Longitudinal speed of sound, mean nearest-neighbour distance and elastic constant C44: results for crystals of the Cu3Au type

The table below lists longitudinal speed of sound, mean nearest-neighbour distance and elastic constant C44 for 13 crystals of the Cu3Au type, calculated with PBE in CP2K.

```
crystal	longitudinal speed of sound (km/s)	mean nearest-neighbour distance (Å)	C44 (GPa)
Ti3Ag	4.7	2.899	12.30
YIn3	3.5	3.294	25.37
LuGa3	3.7	2.986	36.55
YGa3	4.3	3.032	36.90
Ti3Zn	5.8	2.845	60.76
ZrAl3	6.8	2.905	72.05
ScPd3	5.0	2.839	84.09
VZn3	5.3	2.709	84.71
InPt3	4.1	2.866	86.34
NbZn3	5.3	2.792	87.52
GaPt3	4.3	2.788	99.33
Pd3Ru	5.2	2.768	115.75
AlPt3	4.6	2.769	120.14
```

- In most pairs of crystals, the one with the larger mean nearest-neighbour distance has the lower elastic constant C44.
- An exception: YGa3 has a mean nearest-neighbour distance of 3.032 Å against 2.899 Å for Ti3Ag, so the larger value, but an elastic constant C44 of 36.90 GPa against 12.30 GPa, which is higher.
- The highest elastic constant C44 in the table belongs to AlPt3 at 120.14 GPa, the lowest to Ti3Ag at 12.30 GPa.